Calculated defect formation energy and maximum shift of a host atom are given for 14 point defects in crystals that contain tin. The calculations used PET-OMAD-S and were run in UPET 0.3.1.

```
crystal,crystal structure,defect,defect formation energy (eV),max. shift of a host atom (Å)
Si3SnC4,Cm,"Sn-on-Si antisite (site 1 of 3), cell of 32 atoms",2.4,0.2
Cu2Ag10Sn3Sb,Pm,"Ag vacancy (site 6 of 10), cell of 31 atoms",0.4,0.1
CuAu5Sn6,R-3,"N interstitial, cell of 25 atoms",1.6,0.4
Ga4SnSe7,Pc,"Se vacancy (site 6 of 7), cell of 23 atoms",2.1,0.5
Si3Ge4Sn3,Cm,"Sn-on-Ge antisite (next to 2 Ge, 1 Si and 1 Sn), cell of 30 atoms",0.1,0.2
SnSb,rock salt,"Sb-on-Sn antisite, cell of 32 atoms",0.1,0.0
SiGe4Sn,C2,"Li interstitial, cell of 25 atoms",-0.2,0.2
SnPbTeSe,R3m,"Pb vacancy, cell of 27 atoms",1.1,0.2
Si5GeSnC5,P3m1,"Si vacancy (site 2 of 5), cell of 35 atoms",6.7,0.6
Sn4As3,R-3m,"Sn interstitial, cell of 29 atoms",1.9,0.3
Si5Sn,P2_1/m,"Si vacancy (site 1 of 5), cell of 23 atoms",2.1,0.8
Si3Ge4Sn,Cm,"Si-on-Ge antisite (site 6 of 8), cell of 32 atoms",0.0,0.0
Si3GeSnC3,P3m1,"Si-on-C antisite (site 3 of 3), cell of 32 atoms",1.6,0.3
WSnO4,I4_1md,"W vacancy, cell of 23 atoms",1.9,0.5
```

Of the crystals listed, the Si vacancy in Si5GeSnC5 has the highest defect formation energy, at 6.7 eV, and the Li interstitial in SiGe4Sn the lowest, at -0.2 eV. The maximum shift of a host atom and the defect formation energy broadly rise together: a larger maximum shift of a host atom usually comes with a higher defect formation energy. A counterexample is the N interstitial in CuAu5Sn6 against the Sn-on-Si antisite in Si3SnC4: its maximum shift of a host atom is larger (0.4 Å against 0.2 Å), but its defect formation energy of 1.6 eV is lower than the 2.4 eV of the Sn-on-Si antisite in Si3SnC4. The 3 crystals that contain carbon have a mean defect formation energy of 3.6 eV. For the others the mean is 1.0 eV.